Point defects in crystals that contain copper: calculated substitution energy and distance to the site's neighbours

For 17 point defects in crystals that contain copper I calculated the substitution energy and distance to the site's neighbours with PET-OMat-S in UPET. The results are in the table that follows.

| crystal | crystal structure | defect | substitution energy (eV) | mean distance to neighbours (Å) |
|---|---|---|---|---|
| CuScO2 | P6_3/mmc | Hf-doped, cell of 32 atoms | 0.4 | 2.0993 |
| FeCu2SnS4 | Fmm2 | Ga-doped, cell of 32 atoms | -0.9 | 2.3365 |
| Cu2WP2Cl2 | – | Ta-doped, sheet, cell of 28 atoms | -1.1 | 2.3439 |
| TaCu3S4 | P-43m | Co-doped, cell of 32 atoms | 0.5 | 2.3472 |
| Cu2ZnSnS4 | I-4 | Pt-doped, cell of 32 atoms | 2.1 | 2.3704 |
| Cu2AgSn | P-6m2 | Ge-doped, cell of 32 atoms | 0.2 | 2.5241 |
| Cu | fcc | Fe-doped, cell of 27 atoms | 0.7 | 2.5518 |
| NaTiCu3Se4 | P-43m | Mg-doped, cell of 36 atoms | 0.6 | 2.5657 |
| Cu3PSe4 | Pmn2_1 | Sn-doped, cell of 32 atoms | -0.9 | 2.5741 |
| LaGa3Cu | I4mm | Ag-doped, cell of 25 atoms | 0.3 | 2.5925 |
| Al7CuRu8 | I4/mmm | Zn-doped, cell of 32 atoms | 1.6 | 2.6089 |
| TiAl4Cu | Cmmm | Li-doped, cell of 24 atoms | 0.5 | 2.6603 |
| Al4CuRh | I422 | Au-doped, cell of 24 atoms | 1.6 | 2.6633 |
| Cu3Sn | P6_3/mmc | Zn-doped, cell of 24 atoms | -0.1 | 2.6664 |
| Al3NiCu | P-3m1 | Au-doped, cell of 30 atoms | -0.2 | 2.6862 |
| Cu8Ag3AuSn4 | Cm | Cd-doped, cell of 32 atoms | 0.2 | 2.8963 |
| MgAl2Cu | Cmcm | Li-doped, cell of 48 atoms | -0.1 | 2.9799 |

Of all entries, Li-doped MgAl2Cu shows the largest distance to the site's neighbours (2.9799 Å), while Hf-doped CuScO2 shows the smallest distance to the site's neighbours (2.0993 Å). Substitution energy and distance to the site's neighbours do not appear to be related in any obvious way here. Taking only the 3 crystals that contain sulfur, I get a mean distance to the site's neighbours of 2.3514 Å, compared with 2.6009 Å for all other entries. For the defects, which are neutral, the energies assume exchange of atoms with the pure elements.